### Elemental crystals compared by volume per atom and density

Using VASP with PBEsol+SOC, volume per atom and density were calculated for 11 elemental crystals. The table gives the results.

| crystal | structure | volume per atom (Å³) | density (g/cm³) |
|---|---|---|---|
| Ta | fcc | 18.17 | 16.5 |
| Sn | I4/mmm | 26.40 | 7.5 |
| Al | fcc | 16.14 | 2.8 |
| Mg | bcc | 22.41 | 1.8 |
| Bi | fcc | 30.86 | 11.2 |
| Ge | P6_3/mmc | 23.14 | 5.2 |
| Ag | fcc | 16.60 | 10.8 |
| Nb | bcc | 17.70 | 8.7 |
| Ta | bcc | 17.63 | 17.0 |
| Ge | diamond | 23.17 | 5.2 |
| Sn | diamond | 35.10 | 5.6 |

At 17.0 g/cm³, the density of Ta (bcc) is the highest in the set, while Mg sits at the bottom with 1.8 g/cm³. Here the density gives no useful hint about the volume per atom. Density follows from two numbers: mean atomic mass in u and volume per atom in Å³. Their ratio times 1.6605 is the density in g/cm³.